**The minimum direct gap, volume per atom and density of crystals that contain zirconium**

This table collects calculated minimum direct gap, volume per atom and density for 12 crystals that contain zirconium. The calculations were carried out in VASP with r2SCAN+rVV10. Unlike the other columns, the mean atomic mass comes straight from the formula rather than from the calculations.

```
crystal    structure  minimum direct gap (eV)  mean atomic mass (u)  volume per atom (Å³)  density (g/cm³)
Zr2Se3S           Cm                      0.8                    75                25.044            4.989
ZrSeS           P3m1                      1.6                    67                24.250            4.617
ZrSnS4          P2/m                      1.0                    56                23.096            4.052
ZrWO5           I4mm                      1.8                    51                19.523            4.314
ZrTiN2Cl2       Pmm2                      1.3                    40                18.080            3.643
MgZrGe2O5       P3m1                      1.5                    38                15.005            4.190
MgZrO3          P4mm                      3.0                    33                13.952            3.893
Mg4ZrN4        P-43m                      3.5                    27                13.056            3.455
ZrO2          rutile                      4.1                    41                12.810            5.324
Zr3Ge3N8          R3                      2.7                    43                12.636            5.666
ZrO2        P4_2/nmc                      4.7                    41                11.207            6.086
ZrHf3O8        Pm-3m                      4.0                    63                10.664            9.793
```

Broadly speaking, the minimum direct gap falls as the volume per atom rises, though there are some exceptions. ZrSeS goes against this. Its volume per atom is larger than that of ZrTiN2Cl2 (24.250 Å³ against 18.080 Å³), yet its minimum direct gap is larger (1.6 eV against 1.3 eV).

Likewise, ZrWO5 has a larger volume per atom than MgZrGe2O5 (19.523 Å³ and 15.005 Å³ respectively), but the minimum direct gap of ZrWO5 is larger, with 1.8 eV against 1.5 eV. The volume per atom is largest for Zr2Se3S, at 25.044 Å³, and smallest for ZrHf3O8, at 10.664 Å³. The 3 crystals that contain sulfur have a mean volume per atom of 24.130 Å³, whereas the others have a mean of 14.104 Å³.